The table below lists the density and band gap of 13 crystals of four elements, all of which were calculated with LAK in VASP 6.6.1.

| crystal | structure | density (g/cm³) | band gap (eV) |
|---|---|---|---|
| BaZrAl2O6 | R32 | 5.7 | 3.5 |
| W2MoSi5Ge | Cm | 9.0 | 0.0 |
| Hf4CoIr3Sb4 | P-43m | 12.3 | 1.5 |
| La2CdSiO6 | R-3 | 6.7 | 4.4 |
| BaSrW2O8 | I-4 | 6.2 | 5.0 |
| SnPbSO2 | P4/mmm | 7.5 | 0.0 |
| BaCaZr2O6 | P4/mmm | 5.1 | 3.9 |
| CoRuSiGe | P4mm | 8.2 | 0.0 |
| Hf2Ti2VN5 | R-3m | 9.1 | 0.0 |
| K3NaS2O8 | P-3m1 | 2.8 | 6.4 |
| HfTi2TaSi4 | Pmmm | 7.4 | 0.0 |
| Al3GaAs2P2 | Pm | 3.4 | 2.2 |
| BaAl2SnO6 | P4/mmm | 6.2 | 0.0 |

On the whole, crystals with a higher density tend to have a smaller band gap, although the trend is not without exceptions. This tendency does not hold everywhere. Hf4CoIr3Sb4 has a higher density than SnPbSO2 (12.3 g/cm³ against 7.5 g/cm³), yet its band gap of 1.5 eV is larger than the 0.0 eV of SnPbSO2. A further exception appears in the comparison of BaSrW2O8 with Al3GaAs2P2, where the higher density belongs to BaSrW2O8 (6.2 g/cm³ as opposed to 3.4 g/cm³) even though the band gap of BaSrW2O8, 5.0 eV, is larger than that of Al3GaAs2P2, 2.2 eV. The density ranges from 2.8 g/cm³ for K3NaS2O8 up to 12.3 g/cm³ for Hf4CoIr3Sb4. The 3 crystals that contain hafnium have a mean density of 9.6 g/cm³, against 6.1 g/cm³ for the remaining ones. Calculations of this kind do not show whether all of these crystals can actually be made, and some of them exist only on paper.